**Defect formation energy and maximum shift of a host atom across point defects in crystals that contain chlorine**

What follows are the calculated defect formation energy and maximum shift of a host atom of 11 point defects in crystals that contain chlorine. The method was MACE-MPA-0, and the program was MACE 0.3.16.

```
crystal     crystal structure                                                                  defect  defect formation energy (eV)  max. shift of a host atom (Å)
LaCl3                  P6_3/m                                       Li interstitial, cell of 25 atoms                         -0.85                           0.15
Mg2CdPI2Cl             P4/mmm                                      Cd-on-P antisite, cell of 28 atoms                          0.60                           0.39
Na3BrCl2                P-6m2                                       Cu interstitial, cell of 25 atoms                          1.65                           0.19
CdCl2                       –                                     Cl vacancy, sheet, cell of 35 atoms                          2.68                           0.27
Na4BrCl3                 Immm  Br vacancy, −0.75% biaxial strain in the (100) plane, cell of 31 atoms                          3.35                           0.11
NaLiBrCl                  R3m                                            Li vacancy, cell of 27 atoms                          3.57                           0.22
BaCl2                    Pnma                              Cl vacancy (3-fold site), cell of 23 atoms                          3.72                           0.26
NaCl                rock salt                                            Na vacancy, cell of 31 atoms                          3.74                           0.15
BaHfCCl                   R3m                                            Cl vacancy, cell of 27 atoms                          3.91                           0.04
CsKTeCl6                F-43m                                            Cs vacancy, cell of 35 atoms                          3.95                           0.07
SmClO                  P4/nmm                                             O vacancy, cell of 23 atoms                          6.76                           0.05
```

Crystals with a higher defect formation energy tend to have a smaller maximum shift of a host atom. The tendency does not hold for the Cl vacancy in BaCl2 and the Li interstitial in LaCl3. Of the two, the Cl vacancy in BaCl2 has the higher defect formation energy, at 3.72 eV compared with -0.85 eV. But its maximum shift of a host atom of 0.26 Å is larger than the 0.15 Å of the Li interstitial in LaCl3. The defect formation energy spans a range from -0.85 eV for the Li interstitial in LaCl3 to 6.76 eV for the O vacancy in SmClO. These are neutral defects. The energies take the pure elements as the source and sink of atoms.